We calculated the lattice parameters c of 6 crystals of space group P-3m1 that contain nitrogen with AM05, using VASP 6.6.1, and list them in the following table. The listed mean atomic mass derives from composition alone, not from the calculations.

| crystal | mean atomic mass (u) | c (Å) |
|---|---|---|
| Li2MnN2 | 19 | 5.368 |
| MnAg2N2 | 60 | 8.067 |
| TaNbN2 | 75 | 5.845 |
| HfRu2N3 | 70 | 6.582 |
| Zr2NbN3 | 53 | 7.753 |
| Hf2NbN3 | 82 | 7.693 |

The table shows no clear relation between lattice parameter c and mean atomic mass. Li2MnN2 sits at the bottom of the lattice parameter c range with 5.368 Å, and MnAg2N2 at the top with 8.067 Å.